Calculated density of states near the Fermi level and outward shift of the neighbours of copper vacancies in crystals that contain copper

The following table contains the calculated density of states near the Fermi level and outward shift of the neighbours for 16 copper vacancies in crystals that contain copper. All values were obtained with PBEsol in Quantum ESPRESSO.

\begin{tabular}{lrrrr}
\hline
crystal & crystal structure & defect & DOS within 0.4 eV of the Fermi level (states/eV per atom) & mean outward shift of neighbours (Å) \\
\hline
Al2Cu & antifluorite & Cu vacancy, cell of 23 atoms & 0.30 & -0.03 \\
NiCu2 & Immm & Cu vacancy, cell of 26 atoms & 0.93 & -0.02 \\
CuSe2 & Pnnm & Cu vacancy, cell of 23 atoms & 0.49 & -0.02 \\
Hf2Cu & I4/mmm & Cu vacancy, cell of 26 atoms & 0.59 & 0.01 \\
AlCuTe2 & P-3m1 & Cu vacancy, cell of 35 atoms & 0.34 & 0.00 \\
CaCuO2 & P4/mmm & Cu vacancy, cell of 31 atoms & 0.20 & 0.11 \\
Cu3Pt & Cu3Au type & Cu vacancy, cell of 31 atoms & 0.53 & -0.03 \\
SrCuP & P6\_3/mmc & Cu vacancy, cell of 23 atoms & 0.18 & 0.05 \\
CdCu3S4 & P3m1 & Cu vacancy (site 2 of 3), cell of 31 atoms & 0.69 & 0.09 \\
Al3CoCu2 & P4/mmm & Cu vacancy, cell of 23 atoms & 0.33 & -0.04 \\
Cu & hcp & Cu vacancy, cell of 35 atoms & 0.30 & -0.03 \\
YAl8Cu4 & I4/mmm & Cu vacancy, cell of 25 atoms & 0.28 & -0.04 \\
Zr2CuSe4 & spinel & Cu vacancy, cell of 27 atoms & 0.34 & -0.05 \\
AlCuRu & Fmmm & Cu vacancy, cell of 23 atoms & 0.62 & -0.08 \\
Cu3Au5 & I4/mmm & Cu vacancy (next to 10 Au and 2 Cu), cell of 31 atoms & 0.28 & -0.01 \\
CuO & P4\_2/mmc & Cu vacancy, cell of 31 atoms & 0.53 & 0.18 \\
\hline
\end{tabular}

The density of states near the Fermi level and the outward shift of the neighbours did not show any consistent trend with respect to each other in this set. The mean outward shift of the neighbours was -0.04 Å among the 5 crystals that contain aluminium and 0.03 Å among those that did not.